### Computed densities of states near the Fermi level of crystals that contain platinum

Computed values of the densities of states near the Fermi level are given for 17 crystals that contain platinum. We used SCAN within VASP. Structural relaxation preceded these calculations and used PBE. The mean atomic mass follows from the composition. It is not an output of the calculations.

\begin{tabular}{lrrr}
\hline
crystal & structure & DOS within 0.2 eV of the Fermi level (states/eV per atom) & mean atomic mass (u) \\
\hline
CoPt2Si6 & I4/mmm & 0.16 & 68.6 \\
NiPtIr2Si4 & Pm & 0.18 & 93.8 \\
AlCu2Pt2 & I4/mmm & 0.22 & 108.8 \\
Co2NiPtSi4 & Pm & 0.22 & 60.5 \\
PdPtSi2 & P2\_1/m & 0.24 & 89.4 \\
Zn3Pt4Sn3 & P2/m & 0.24 & 133.3 \\
Al3NiPtRu & P4mm & 0.27 & 72.6 \\
Ni3PtSi4 & Pm & 0.28 & 60.4 \\
NiPtSiGe & P2\_1 & 0.40 & 88.6 \\
Ga2Cd3Pt3 & Pm & 0.40 & 132.7 \\
Co2PdPtGe2 & P-6m2 & 0.41 & 94.1 \\
CoPtB2 & P2\_1/m & 0.49 & 68.9 \\
MnFePt2 & P4/mmm & 0.57 & 125.2 \\
Fe4Ni2Pt & R-3m & 0.82 & 76.5 \\
Fe2NiPt & P3m1 & 0.90 & 91.4 \\
MnNi6Pt & P4/mmm & 0.99 & 75.3 \\
Co2PtRh & R-3m & 1.07 & 104.0 \\
\hline
\end{tabular}

We find no clear trend between the density of states near the Fermi level and the mean atomic mass.